# Crystals that contain tin and their width of the top valence band and density

The table below lists the width of the top valence band and density of 8 crystals that contain tin, calculated with PBE in the unnamed code. The mean atomic mass column needs no calculation of the crystal. The formula fixes it.

```
crystal         structure  top valence band width (eV)  mean atomic mass (u)  density (g/cm³)
CaSnF6                R-3                         0.16                 34.10              2.9
CsSnI3   cubic perovskite                         2.03                126.46              4.3
ZnSnP2       chalcopyrite                         1.33                 61.51              4.4
SnTeO3                R3c                         0.39                 58.86              5.6
SnTe            rock salt                         3.49                123.16              6.2
ZnSnO3                R3c                         0.29                 46.42              6.6
SnO2               rutile                         1.18                 50.24              6.6
BaSnO3   cubic perovskite                         0.97                 60.81              6.9
```

SnTe has the largest width of the top valence band, 3.49 eV, and CaSnF6 the smallest, 0.16 eV. Crystals with a higher mean atomic mass mostly have a larger width of the top valence band as well. SnTe and CsSnI3 break the rule: CsSnI3 has a higher mean atomic mass (126.46 u against 123.16 u) and still a smaller width of the top valence band (2.03 eV against 3.49 eV). The 4 crystals that contain oxygen have a mean width of the top valence band of 0.71 eV, the others one of 1.75 eV.